This table holds calculated minimum direct gaps for 7 crystals of two elements. The calculations used TASK and were run in GPAW. Relaxation of the structures was done earlier with r2SCAN, not with the method used here. The mean atomic mass needs no calculation. It is fixed by the formula.

| crystal | structure | mean atomic mass (u) | minimum direct gap (eV) |
|---|---|---|---|
| MgSe | rock salt | 52 | 5.098 |
| MgS | NiAs type | 28 | 6.250 |
| HfO2 | P4_2/nmc | 70 | 6.098 |
| In2Se3 | I4_1md | 93 | 2.676 |
| CaCl2 | Pbcn | 37 | 7.606 |
| CaCl2 | rutile | 37 | 7.269 |
| CaCl2 | fluorite | 37 | 6.782 |

Of all crystals listed, CaCl2 (Pbcn) has the largest minimum direct gap (7.606 eV) and In2Se3 the smallest (2.676 eV). In most cases, the crystal with the larger minimum direct gap has the lower mean atomic mass. Compare CaCl2 (Pbcn) with MgS. The minimum direct gap is 7.606 eV for CaCl2 (Pbcn) and 6.250 eV for MgS. The mean atomic mass is 37 u for CaCl2 (Pbcn) and 28 u for MgS, so CaCl2 (Pbcn) has the higher mean atomic mass despite its larger minimum direct gap. Of the crystals listed, 3 contain calcium. Their mean minimum direct gap is 7.219 eV, against 5.030 eV for the others.